The table below collects the formation energy and volume per atom for 12 crystals that contain cadmium, computed with PBEsol in VASP. As for the mean atomic mass, that's read straight off the formula rather than computed.

| crystal | structure | formation energy (eV/atom) | volume per atom (Å³) | mean atomic mass (u) |
|---|---|---|---|---|
| CdGeBi2 | P-4m2 | 0.15 | 27.23 | 150.75 |
| Cd3Te2Se | Cm | −0.43 | 32.11 | 111.90 |
| Cd2Sn4Se3S3 | P2/m | −0.45 | 23.83 | 86.06 |
| Cd2Hg5Se7 | R3m | −0.30 | 28.80 | 127.18 |
| Mg2ZnCd2CuO6 | Cm | −1.52 | 13.07 | 41.53 |
| Zn3CdTe3Se | P4/mmm | −0.20 | 22.83 | 96.29 |
| Li4ZnCd3As4 | P-43m | −0.47 | 19.39 | 60.84 |
| SrGa2CdPd | P4/nmm | −0.55 | 21.16 | 89.18 |
| Cd7Te3Se3S | Cm | −0.37 | 24.17 | 102.76 |
| La2Mg3Cd5 | Amm2 | −0.18 | 25.08 | 91.28 |
| Cd4AgRh | I4/mmm | −0.07 | 21.46 | 110.07 |
| MgZn4CdO6 | R3 | −1.60 | 12.50 | 41.19 |

Broadly, crystals with a higher mean atomic mass also have a larger volume per atom, though not every pair follows this. Not every pair fits. With 110.07 u, Cd4AgRh has a higher mean atomic mass than La2Mg3Cd5 (91.28 u), and still its volume per atom of 21.46 Å³ is smaller than that of La2Mg3Cd5, 25.08 Å³. Here's one grouping: 4 crystals that contain zinc, with a mean volume per atom of 16.95 Å³, and the others, with a mean of 25.48 Å³.